We report the calculated mean nearest-neighbour distance and surface energy of 7 films with (001) faces. All values come from SevenNet-l3i5 runs in SevenNet 0.13.0.

```
crystal      crystal structure    film  mean nearest-neighbour distance (Å)  surface energy (J/m²)
ZrSiO4(001)             I4_1/a  10.6 Å                                 1.75                   0.90
NiSi(001)                P2_13   9.0 Å                                 2.34                   0.77
Pt2Mo(001)                Immm   4.2 Å                                 2.67                   2.13
Hf2Ag(001)              I4/mmm   5.9 Å                                 2.93                   2.05
ReW2(001)                 Fmmm  19.9 Å                                 2.69                   3.20
AlCo(001)                P2_13   9.2 Å                                 2.39                   1.78
Pd4S(001)              P-42_1c  11.1 Å                                 2.30                   1.04
```

With 2.93 Å, Hf2Ag(001) shows the largest mean nearest-neighbour distance. ZrSiO4(001) shows the smallest, with 1.75 Å. Crystals with a larger mean nearest-neighbour distance tend to have a higher surface energy as well. Compared with ZrSiO4(001), NiSi(001) has a larger mean nearest-neighbour distance, 2.34 Å against 1.75 Å, and nevertheless a lower surface energy, 0.77 J/m² against 0.90 J/m². The mean nearest-neighbour distance of Pt2Mo(001), 2.67 Å, is close to that of ReW2(001), 2.69 Å. Their surface energies, 2.13 J/m² and 3.20 J/m², are not.